### Results for films with (100) faces: surface energy and mean nearest-neighbour distance

The table below lists the surface energy and mean nearest-neighbour distance of 14 films with (100) faces. All values were calculated with SevenNet-0 in SevenNet 0.13.0.

\begin{tabular}{lrrrr}
\hline
crystal & crystal structure & film & surface energy (J/m²) & mean nearest-neighbour distance (Å) \\
\hline
GaTlSe2(100) & I4/mcm & 11.9 Å & 0.089 & 2.6654 \\
SiSn(100) & I-4m2 & 13.4 Å & 0.256 & 2.7954 \\
AlIn2P3(100) & I-4m2 & 8.1 Å & 0.596 & 2.4519 \\
CoNiSiGe(100) & P2\_1 & 9.2 Å & 0.933 & 2.3182 \\
Co2SiGe(100) & P2\_1 & 9.0 Å & 0.942 & 2.3273 \\
HfNbO4(100) & P-42\_1m & 7.2 Å & 0.943 & 1.9699 \\
GaNi2Sb(100) & Pmn2\_1 & 7.3 Å & 1.047 & 2.4468 \\
AlCu(100) & C2/m & 18.9 Å & 1.061 & 2.4588 \\
Sc2AlSi2(100) & P4/mbm & 19.6 Å & 1.354 & 2.5655 \\
Fe3Ni2Pt(100) & Cmmm & 3.7 Å & 1.791 & 2.4303 \\
ZrHfN(100) & Cmmm & 3.7 Å & 1.877 & 2.2107 \\
FeNi3(100) & I4/mmm & 5.2 Å & 2.047 & 2.4678 \\
TaNb3V2C6(100) & C2/m & 4.6 Å & 2.858 & 2.1053 \\
NbW2(100) & Fmmm & 6.4 Å & 3.662 & 2.6263 \\
\hline
\end{tabular}

Among these crystals, SiSn(100) reaches the largest mean nearest-neighbour distance. The crystal with the smallest mean nearest-neighbour distance is HfNbO4(100). In these data, the mean nearest-neighbour distance and the surface energy appear unrelated.